**Summary of shear modulus, elastic constant C12 and minimum optical phonon frequency in crystals that contain gallium**

For 10 crystals that contain gallium, shear modulus, elastic constant C12 and minimum optical phonon frequency were calculated with PET-OMAD-S in UPET 0.3.1 and are tabulated below.

| crystal | shear modulus (GPa) | C12 (GPa) | min. optical phonon at Γ (cm⁻¹) |
|---|---|---|---|
| GaInO3 (R3c) | 75 | 149 | 133.30 |
| Y2ScGaN4 (R3m) | 73 | 136 | 78.81 |
| Ga3In5N8 (P-4) | 63 | 120 | 92.81 |
| Sc3GaIn4N8 (P3m1) | 51 | 116 | 40.21 |
| Sc5GaAs6 (P4/mmm) | 42 | 84 | 35.60 |
| Al2GaAs2N (P3m1) | 33 | 71 | 55.28 |
| Al6GaBAs8 (P-42m) | 42 | 55 | 70.69 |
| GaCuBTe4 (I-4) | 18 | 45 | 61.32 |
| AlGaBiAs (P3m1) | 23 | 38 | 26.38 |
| RbGaSbH (P3m1) | 16 | 20 | 70.52 |

Of all entries, GaInO3 has the highest elastic constant C12, at 149 GPa, and RbGaSbH the lowest, at 20 GPa. Broadly, a crystal with a higher elastic constant C12 also has a higher shear modulus. This does not hold for Al2GaAs2N and Al6GaBAs8. Although Al2GaAs2N has the higher elastic constant C12 (71 GPa against 55 GPa), its shear modulus of 33 GPa is lower than the 42 GPa of Al6GaBAs8.